## Calculated maximum atomic spin moment and substitution energy for phosphorus-doped crystals that contain oxygen

We calculated the maximum atomic spin moment and substitution energy of 10 phosphorus-doped crystals that contain oxygen with PBEsol, using GPAW, and the results are collected in the table.

```
crystal    crystal structure                                                            defect  max. spin moment of an atom (μB)  substitution energy (eV)
Na14Mn2O9                P-3                                         P-doped, cell of 25 atoms                             3.736                       3.9
K2NiO2                I4/mmm  P-doped, −1% biaxial strain in the (001) plane, cell of 25 atoms                             1.264                       4.3
SnSiO4                  P2_1                                         P-doped, cell of 24 atoms                             0.321                       4.8
Ge2N2O                Cmc2_1                                         P-doped, cell of 30 atoms                             0.296                       4.5
SnO2                  rutile  P-doped, +2% biaxial strain in the (001) plane, cell of 24 atoms                             0.282                       6.1
TiO2                P4_2/mnm                                         P-doped, cell of 24 atoms                             0.267                       6.9
MgTa2O6               Pmn2_1                                         P-doped, cell of 36 atoms                             0.227                       6.9
ZnO                 P4_2/mnm                                         P-doped, cell of 32 atoms                             0.194                       4.7
Na3SbO3                I-43m                                         P-doped, cell of 28 atoms                             0.169                       5.1
RbTlO                 P4/nmm                                         P-doped, cell of 24 atoms                             0.162                       3.3
```

The maximum atomic spin moment and the substitution energy do not appear to be connected in any evident way here. Each defect is neutral, and its energy is for atoms exchanged with the pure elements.